We calculated the distance to the site's neighbours and change in volume per atom of 20 point defects in crystals that contain tin. The method was MACE-MPA-0, and the program was MACE.

| crystal | crystal structure | defect | mean distance to neighbours (Å) | change in volume (%) |
|---|---|---|---|---|
| Si5Sn | P2/m | In-doped, cell of 24 atoms | 2.6130 | 0.01 |
| GeSnC2 | P3m1 | 12.5% Sb | 2.1623 | 1.36 |
| Ti3Sn3N8 | P-6 | 6.25% C | 1.9231 | 1.01 |
| Si3Sn | R3m | 4.76% Bi | 2.7228 | 2.54 |
| Si2GeSn | P-4m2 | 12.5% Al | 2.5585 | 1.30 |
| Cu2ZnSnSe4 | I-4 | Pb-doped, cell of 32 atoms | 2.8954 | 4.54 |
| Co2AuSn | Pmmm | Ga-doped, +1% biaxial strain in the (100) plane, cell of 32 atoms | 2.7827 | 1.18 |
| Mo3Sn | Pm-3n | Al-doped, cell of 32 atoms | 2.7861 | -0.93 |
| SiGe2Sn | Pm | C-doped, cell of 24 atoms | 2.1862 | -4.06 |
| SiSn | P-3m1 | 25% P | 2.6267 | -0.53 |
| Cu3Sn4O12 | Im-3 | 25% Ge | 1.9512 | -4.14 |
| Ge5Sn2Pb3 | R3m | 25% Bi | 2.7793 | 1.67 |
| Ni4CuAuSn2 | R-3m | 6.25% Co | 2.8325 | 0.00 |
| Ca2SnO4 | Pbam | As-doped, cell of 28 atoms | 2.6507 | 6.47 |
| Ba2TiSnO6 | Fm-3m | 16.7% P | 2.4332 | 15.63 |
| Ba2ZrSnO6 | Fm-3m | N-doped, cell of 40 atoms | 2.0754 | 0.25 |
| Si5Sn3 | P3m1 | 5% P | 2.5157 | -0.29 |
| Ge3Sn | C2/m | Ga-doped, cell of 32 atoms | 2.5484 | 0.04 |
| MnCo2Sn | Heusler | Bi-doped, cell of 32 atoms | 2.6291 | 1.06 |
| MnNi2Sn | Heusler | 25% In | 2.6438 | 0.04 |

The distance to the site's neighbours of Pb-doped Cu2ZnSnSe4 is the largest in this set, at 2.8954 Å. At the other end, Ti3Sn3N8 with 6.25% C has a distance to the site's neighbours of 1.9231 Å. The data give no sign of a systematic connection between change in volume per atom and distance to the site's neighbours. 4 crystals in the table contain oxygen. Their mean distance to the site's neighbours is 2.2776 Å. The remaining crystals average 2.5753 Å.